The table below lists the distance to the site's neighbours and maximum atomic spin moment of 6 point defects in crystals that contain carbon, calculated with PBE in GPAW 26.7.0.

```json
[
  {"crystal": "LiC", "crystal structure": "Immm", "defect": "Al-doped, −1.5% biaxial strain in the (100) plane, cell of 32 atoms", "mean distance to neighbours (Å)": 1.84, "max. spin moment of an atom (μB)": 0.06},
  {"crystal": "Ti5CN4", "crystal structure": "I4/m", "defect": "20% Mn", "mean distance to neighbours (Å)": 2.14, "max. spin moment of an atom (μB)": 2.88},
  {"crystal": "NaLiC2", "crystal structure": "C2", "defect": "Ba-doped, cell of 24 atoms", "mean distance to neighbours (Å)": 3.17, "max. spin moment of an atom (μB)": 0.05},
  {"crystal": "In2CS", "crystal structure": "R3m", "defect": "Ti-doped, cell of 28 atoms", "mean distance to neighbours (Å)": 1.94, "max. spin moment of an atom (μB)": 0.54},
  {"crystal": "C", "crystal structure": "–", "defect": "5.56% P, sheet", "mean distance to neighbours (Å)": 1.76, "max. spin moment of an atom (μB)": 0.06},
  {"crystal": "TiSiC2", "crystal structure": "P6_3mc", "defect": "25% Bi", "mean distance to neighbours (Å)": 2.47, "max. spin moment of an atom (μB)": 0.22}
]
```

Sorting by distance to the site's neighbours does not bring the maximum atomic spin moment into any recognisable order.